# Data for crystals that contain titanium: minimum direct gaps

The table below lists the minimum direct gaps of 9 crystals that contain titanium, as calculated with LDA in SIESTA. The crystal structures had been relaxed with PBE before these calculations. The mean atomic mass is determined by the formula alone and does not come from the calculations.

```
crystal	structure	minimum direct gap (eV)	mean atomic mass (u)
MgTiO3	R3c	3.522	24.0
TiSi2GeN4O2	P1	2.478	26.5
TiO2	P4_2/mnm	1.734	26.6
ZrTiSi2O8	I-4m2	2.483	26.9
Sr2TiGeO6	Fm-3m	2.640	39.2
HfTiSi2C4	P3m1	0.978	41.3
HfTiGe2O8	I-4m2	2.855	41.6
Sr2HfTiO6	Amm2	3.110	49.8
Ba2TiSnO6	P4/mmm	1.641	53.7
```

Within this table, the minimum direct gap gives no clear indication of the mean atomic mass. The minimum direct gap ranges from 0.978 eV for HfTiSi2C4 to 3.522 eV for MgTiO3.